This table contains 20 films that contain indium. For each, the electron affinity, ionisation energy and band gap were calculated with LDA in CP2K 2026.2. The crystal structures were relaxed beforehand with r2SCAN.

```json
[
  {"crystal": "YSc2InN4(100)", "crystal structure": "I4/mmm", "film": "7.0 Å", "electron affinity (eV)": 3.152, "ionisation energy (eV)": 4.1, "band gap (eV)": 0.96},
  {"crystal": "YScInN3(110)", "crystal structure": "I4mm", "film": "9.4 Å", "electron affinity (eV)": 3.229, "ionisation energy (eV)": 4.1, "band gap (eV)": 0.84},
  {"crystal": "In3SbAsP(010)", "crystal structure": "Cm", "film": "4.4 Å", "electron affinity (eV)": 3.813, "ionisation energy (eV)": 5.2, "band gap (eV)": 1.43},
  {"crystal": "ScAl2InN4(11-20)", "crystal structure": "P3m1", "film": "5.0 Å", "electron affinity (eV)": 3.900, "ionisation energy (eV)": 4.9, "band gap (eV)": 0.97},
  {"crystal": "Al2In3As5(11-20)", "crystal structure": "R3m", "film": "8.4 Å", "electron affinity (eV)": 4.041, "ionisation energy (eV)": 5.2, "band gap (eV)": 1.14},
  {"crystal": "Ga3In2SbAs4(100)", "crystal structure": "I-4m2", "film": "8.4 Å", "electron affinity (eV)": 4.088, "ionisation energy (eV)": 4.6, "band gap (eV)": 0.48},
  {"crystal": "InSb(10-10)", "crystal structure": "wurtzite", "film": "8.0 Å", "electron affinity (eV)": 4.096, "ionisation energy (eV)": 4.8, "band gap (eV)": 0.68},
  {"crystal": "Al2InBP4(11-20)", "crystal structure": "P3m1", "film": "7.5 Å", "electron affinity (eV)": 4.132, "ionisation energy (eV)": 5.4, "band gap (eV)": 1.31},
  {"crystal": "In5As4P(100)", "crystal structure": "I-4m2", "film": "8.6 Å", "electron affinity (eV)": 4.226, "ionisation energy (eV)": 5.0, "band gap (eV)": 0.82},
  {"crystal": "AlGa2In2P5(11-20)", "crystal structure": "R3m", "film": "7.9 Å", "electron affinity (eV)": 4.255, "ionisation energy (eV)": 5.5, "band gap (eV)": 1.28},
  {"crystal": "Al2GaInN4(010)", "crystal structure": "Cm", "film": "6.5 Å", "electron affinity (eV)": 4.263, "ionisation energy (eV)": 5.9, "band gap (eV)": 1.60},
  {"crystal": "Al2Ga3InSb6(010)", "crystal structure": "Cm", "film": "19.7 Å", "electron affinity (eV)": 4.295, "ionisation energy (eV)": 4.7, "band gap (eV)": 0.42},
  {"crystal": "In3BiS6(010)", "crystal structure": "P2_1/m", "film": "3.9 Å", "electron affinity (eV)": 4.434, "ionisation energy (eV)": 6.2, "band gap (eV)": 1.72},
  {"crystal": "InBP2(11-20)", "crystal structure": "P3m1", "film": "7.2 Å", "electron affinity (eV)": 4.450, "ionisation energy (eV)": 5.1, "band gap (eV)": 0.62},
  {"crystal": "In5Sb2As3(100)", "crystal structure": "I-4m2", "film": "6.7 Å", "electron affinity (eV)": 4.579, "ionisation energy (eV)": 4.7, "band gap (eV)": 0.16},
  {"crystal": "In5AsP3N(010)", "crystal structure": "Imm2", "film": "4.1 Å", "electron affinity (eV)": 4.761, "ionisation energy (eV)": 5.2, "band gap (eV)": 0.41},
  {"crystal": "InAgS2(010)", "crystal structure": "Pna2_1", "film": "8.2 Å", "electron affinity (eV)": 4.848, "ionisation energy (eV)": 6.0, "band gap (eV)": 1.17},
  {"crystal": "AlInO3(11-20)", "crystal structure": "R3m", "film": "8.1 Å", "electron affinity (eV)": 5.316, "ionisation energy (eV)": 6.8, "band gap (eV)": 1.46},
  {"crystal": "In2O3(010)", "crystal structure": "Pbcn", "film": "11.1 Å", "electron affinity (eV)": 6.511, "ionisation energy (eV)": 6.8, "band gap (eV)": 0.27},
  {"crystal": "GaInF6(11-20)", "crystal structure": "R-3", "film": "12.9 Å", "electron affinity (eV)": 7.040, "ionisation energy (eV)": 10.0, "band gap (eV)": 2.99}
]
```

Ordering the crystals by ionisation energy shows that the electron affinity is generally larger where the ionisation energy is higher. The tendency does not hold for Al2InBP4(11-20) compared with In5Sb2As3(100). Although the ionisation energy of Al2InBP4(11-20) is higher, at 5.4 eV against 4.7 eV, its electron affinity of 4.132 eV is smaller than the 4.579 eV of In5Sb2As3(100).

A further exception concerns In3SbAsP(010) and Al2Ga3InSb6(010): In3SbAsP(010) has the higher ionisation energy (5.2 eV against 4.7 eV), yet its electron affinity is smaller (3.813 eV against 4.295 eV). GaInF6(11-20) shows the largest electron affinity in the table, 7.040 eV. The smallest electron affinity, 3.152 eV, belongs to YSc2InN4(100).